Data: gap between filled and empty levels and distance to the site's neighbours of 15 germanium-doped crystals that contain silicon, each value calculated in VASP 6.6.1 with PBEsol.

| crystal | crystal structure | defect | gap between filled and empty levels (eV) | mean distance to neighbours (Å) |
|---|---|---|---|---|
| Li2SiO3 | Cmc2_1 | Ge-doped, cell of 36 atoms | 4.669 | 1.77 |
| Si2N2O | Cmc2_1 | Ge-doped, cell of 30 atoms | 4.625 | 1.80 |
| In2Si2O7 | C2/m | Ge-doped, cell of 33 atoms | 2.689 | 1.74 |
| Na2CdSiO4 | C222_1 | Ge-doped, cell of 32 atoms | 2.338 | 1.77 |
| SnSiO4 | P-42_1m | Ge-doped, cell of 24 atoms | 2.164 | 1.92 |
| ZnSiAsP | Cc | Ge-doped, cell of 32 atoms | 1.041 | 2.38 |
| ZnSiAs2 | I-42d | Ge-doped, cell of 32 atoms | 0.882 | 2.44 |
| Si5SnC6 | P3m1 | Ge-doped, cell of 48 atoms | 0.663 | 1.97 |
| Si3Sn | R3m | Ge-doped, cell of 28 atoms | 0.078 | 2.52 |
| SrSi2 | P4_332 | Ge-doped, cell of 24 atoms | 0.000 | 2.45 |
| NaGaSi2O6 | C2/c | Ge-doped, cell of 40 atoms | 0.000 | 2.08 |
| CoSi | P2_13 | Ge-doped, cell of 32 atoms | 0.000 | 2.55 |
| Al2SiO5 | Pnnm | Ge-doped, cell of 32 atoms | 0.000 | 2.08 |
| Si | R-3 | Ge-doped, cell of 32 atoms | 0.000 | 2.42 |
| HfPdSi | Pnma | Ge-doped, cell of 24 atoms | 0.000 | 2.67 |

With distance to the site's neighbours values of 1.80 Å and 1.77 Å, Ge-doped Si2N2O and Ge-doped Na2CdSiO4 are nearly alike in this respect, yet their gap between filled and empty levels is 4.625 eV and 2.338 eV, respectively. A larger distance to the site's neighbours generally goes with a smaller gap between filled and empty levels. Compare Ge-doped ZnSiAs2 with Ge-doped NaGaSi2O6: the distance to the site's neighbours is 2.44 Å and 2.08 Å, so Ge-doped ZnSiAs2 has the larger distance to the site's neighbours. The gap between filled and empty levels of Ge-doped ZnSiAs2 (0.882 eV) is nevertheless larger than that of Ge-doped NaGaSi2O6 (0.000 eV). The same deviation also occurs for Ge-doped Si3Sn and Ge-doped Al2SiO5. With 2.52 Å, Ge-doped Si3Sn has the larger distance to the site's neighbours of the two (Ge-doped Al2SiO5: 2.08 Å), yet its gap between filled and empty levels of 0.078 eV is larger than the 0.000 eV of Ge-doped Al2SiO5. Averaged over the 7 crystals that contain oxygen, the gap between filled and empty levels is 2.355 eV. Averaged over the others, it is 0.333 eV.